### Crystals that contain zinc: minimum direct gap and shear modulus

For 18 crystals that contain zinc I calculated the minimum direct gap and shear modulus with r2SCAN, running the calculations in the unnamed plane-wave code. The table lists the results.

| crystal | minimum direct gap (eV) | shear modulus (GPa) |
|---|---|---|
| ZnSiO3 (R-3) | 4.9 | 76.9 |
| TiZnO3 (Pna2_1) | 3.2 | 82.4 |
| MgZnS2 (P3m1) | 3.0 | 25.8 |
| MgZn2S3 (P3m1) | 2.9 | 28.9 |
| ZnS (P6_3mc) | 2.7 | 35.6 |
| ZnTe2O5 (Pbcn) | 2.7 | 32.1 |
| MgZnO2 (Pmn2_1) | 2.4 | 46.6 |
| Zn3SeS2 (Imm2) | 2.3 | 33.8 |
| Zn5CdS6 (P3m1) | 2.2 | 30.4 |
| ZnAl2Te4 (P-42m) | 2.0 | 23.0 |
| Zn3CdSeS3 (Amm2) | 1.6 | 27.3 |
| ZnCu2SiSe4 (I-4) | 1.1 | 31.8 |
| Zn3Te2Se (P3m1) | 1.1 | 26.3 |
| Zn3Si2GeP6 (C2) | 1.0 | 57.5 |
| Zn2HgTe3 (P6_3mc) | 0.7 | 19.8 |
| ZnCdSb4 (F222) | 0.3 | 19.0 |
| LaZnSbO (P4/nmm) | 0.2 | 15.9 |
| ZnHg2TeS2 (Imm2) | 0.2 | 18.6 |

Most crystals with a larger minimum direct gap also come out with a higher shear modulus. Compare MgZnS2 with Zn3Si2GeP6. With 3.0 eV against 1.0 eV, MgZnS2 has a larger minimum direct gap, yet its shear modulus of 25.8 GPa is lower than the 57.5 GPa of Zn3Si2GeP6. The mean shear modulus comes to 55.4 GPa over the 3 crystals that contain silicon, and to 31.0 GPa over all others. In this table TiZnO3 reaches the highest shear modulus, 82.4 GPa, while LaZnSbO has the lowest shear modulus, 15.9 GPa.